**Computed change in volume per atom, distance to the site's neighbours and substitution energy for phosphorus-doped crystals**

Here are the calculated change in volume per atom, distance to the site's neighbours and substitution energy of 8 phosphorus-doped crystals. Method: r2SCAN+D3(BJ), run in VASP 6.6.1.

| crystal | crystal structure | defect | change in volume (%) | mean distance to neighbours (Å) | substitution energy (eV) |
|---|---|---|---|---|---|
| NbMoSe2S2 | P-6m2 | P-doped, cell of 24 atoms | -0.05 | 2.446 | 2.18 |
| Sn2Se3S | P2/m | P-doped, cell of 24 atoms | -0.64 | 2.590 | 2.18 |
| WTeSe | P6_3mc | P-doped, cell of 24 atoms | -1.11 | 2.396 | 1.09 |
| Ga3Se2S | P3m1 | P-doped, cell of 36 atoms | -1.35 | 2.292 | 1.68 |
| ZrHf2Te2Se4 | P3m1 | P-doped, cell of 36 atoms | -1.61 | 2.547 | 1.90 |
| WTeS | P3m1 | P-doped, cell of 36 atoms | -1.63 | 2.415 | 0.09 |
| Ga4TeSe2S | P3m1 | P-doped, cell of 32 atoms | -1.72 | 2.317 | 1.49 |
| GeSnSe4 | P2/m | P-doped, cell of 24 atoms | -3.08 | 2.492 | 1.80 |

The mean substitution energy is 1.14 eV for the 4 crystals that contain tellurium and 1.96 eV for the rest. The distance to the site's neighbours and the substitution energy mostly go together: a larger distance to the site's neighbours usually means a higher substitution energy. P-doped WTeS and P-doped Ga3Se2S break the trend. With 2.415 Å, the distance to the site's neighbours of P-doped WTeS is larger than the 2.292 Å of P-doped Ga3Se2S. The substitution energy of P-doped WTeS is lower, though: 0.09 eV against 1.68 eV.